# Crystals of space group P3m1: formation energy, band gap and volume per atom

The following data cover 9 crystals of space group P3m1. Their formation energy, band gap and volume per atom were calculated with revPBE, using Quantum ESPRESSO.

```
crystal   formation energy (eV/atom)  band gap (eV)  volume per atom (Å³)
Hf2NbC2N                     -1.0373           0.00                  12.0
NbWCN                        -0.3289           0.00                  10.9
NbMoCN                       -0.3675           0.00                  10.9
Hf2TiC2N                     -1.1691           0.00                  11.7
TiNbCN                       -0.7460           0.00                  11.0
YInO3                        -2.2733           1.81                  13.5
LaYO3                        -3.2812           4.09                  15.5
LaLuO3                       -3.3048           4.27                  15.0
LuYO3                        -3.3961           4.36                  13.4
```

Where the band gap is larger, the formation energy is generally lower.

Calculations with revPBE generally underestimate band gaps relative to measurement.